Crystals that contain nickel and their density of states near the Fermi level and Fermi velocity

For 8 crystals that contain nickel, the table gives density of states near the Fermi level and Fermi velocity. The values come from PW91 calculations run in GPAW. The structures used here had earlier been relaxed with PBE. Unlike the other columns, the mean atomic mass needs no calculation beyond the formula.

| crystal | structure | DOS within 0.2 eV of the Fermi level (states/eV per atom) | mean Fermi velocity (×10⁵ m/s) | mean atomic mass (u) |
|---|---|---|---|---|
| MgNiBi | half-Heusler | 0.500 | 6.48 | 97.3 |
| Ni2SiGe | Pmm2 | 0.319 | 5.77 | 54.5 |
| NiAg2Pt | P3m1 | 1.000 | 3.13 | 117.4 |
| CdNiS2 | R3m | 0.712 | 3.08 | 58.8 |
| ZrNi | Cmcm | 0.699 | 3.08 | 75.0 |
| MnFeNiPd | Pmmm | 1.060 | 3.07 | 69.0 |
| AlCoNiIr | F-43m | 0.768 | 2.54 | 84.2 |
| Ni2AuIr | Pmmm | 1.478 | 2.05 | 126.6 |

MgNiBi and Ni2AuIr mark the two ends of the range in Fermi velocity, with 6.48 ×10⁵ m/s and 2.05 ×10⁵ m/s. Crystals with a higher density of states near the Fermi level mostly have a lower Fermi velocity. NiAg2Pt and CdNiS2 go against this: NiAg2Pt has the higher density of states near the Fermi level of the two (1.000 states/eV per atom against 0.712 states/eV per atom), yet its Fermi velocity is higher, 3.13 ×10⁵ m/s against 3.08 ×10⁵ m/s.